Calculated values of energy above the bulk and band gap for sheets that contain sulfur

Calculations with PBE+D3(BJ) in Quantum ESPRESSO were carried out for 9 sheets that contain sulfur. The resulting energy above the bulk and band gap are summarized in the table.

\begin{tabular}{lrrr}
\hline
crystal & form & energy above the bulk (J/m²) & band gap (eV) \\
\hline
Sn3Se5S & 2 layers & 0.371 & 0.8 \\
BiSbS3 & 3 layers & 0.368 & 0.5 \\
GaTlS2 & 2 layers & 0.391 & 0.4 \\
Sb4SeS5 & 3 layers & 0.371 & 0.2 \\
Sn4Te3SeS4 & single layer & 0.392 & 0.0 \\
ZnIn2S4 & single layer & 0.580 & 0.0 \\
Sn2Pb2Se3S3 & 2 layers & 0.416 & 0.0 \\
Sb2Te2S & 3 layers & 0.599 & 0.0 \\
GaAuS2 & 2 layers & 0.499 & 0.0 \\
\hline
\end{tabular}

Across the table, a higher energy above the bulk mostly coincides with a smaller band gap. An exception to this tendency is provided by Sn3Se5S and BiSbS3: Sn3Se5S has the higher energy above the bulk of the two (0.371 J/m² against 0.368 J/m²), yet its band gap (0.8 eV) is larger than that of BiSbS3 (0.5 eV). The 4 crystals that contain selenium have a mean energy above the bulk of 0.388 J/m², compared with 0.487 J/m² for the remaining crystals. The band gap of GaTlS2 is 0.4 eV, that of Sn4Te3SeS4 is 0.0 eV, although their energies above the bulk are close, at 0.391 J/m² and 0.392 J/m². The highest energy above the bulk in the table is found for Sb2Te2S (0.599 J/m²), and the lowest energy above the bulk for BiSbS3 (0.368 J/m²).